### Results for crystals that contain gallium: calculated reflectance at 589 nm and extinction coefficient at 193 nm

For each of 9 crystals that contain gallium, the reflectance at 589 nm and extinction coefficient at 193 nm given in the table were obtained from r2SCAN (shifted to the r2SCAN0 gap) calculations carried out with VASP.

```
crystal     structure  reflectance at 589 nm (%)  extinction coefficient at 193 nm
Al3Ga5C6           Pm                       22.5                               2.4
Ga4C3            R-3m                       24.7                               2.5
Li2AlGaSe4        I-4                       13.9                               1.1
AlGaAg2Se4        I-4                       18.3                               1.4
AgGaS2          I-42d                       16.5                               1.1
AlGaCu2Se4        I-4                       20.5                               1.3
AlGaAu2Se4        I-4                       26.2                               1.6
AlGa7C6            Pm                       24.1                               2.5
Al3GaC3            Pm                       20.2                               1.8
```

- A steady rise in extinction coefficient at 193 nm is seen when one element is exchanged for the one below it in its group: AlGaCu2Se4 1.3, AlGaAg2Se4 1.4, AlGaAu2Se4 1.6.
- Crystals with a higher reflectance at 589 nm tend to have a higher extinction coefficient at 193 nm as well, although the trend is not without exceptions.
- One departure from the trend concerns AlGaAu2Se4 and Al3Ga5C6. With 26.2 % against 22.5 %, AlGaAu2Se4 has the higher reflectance at 589 nm, but its extinction coefficient at 193 nm (1.6) is lower than that of Al3Ga5C6 (2.4).
- The 4 crystals that contain carbon have a mean extinction coefficient at 193 nm of 2.3, compared with 1.3 for the remaining ones.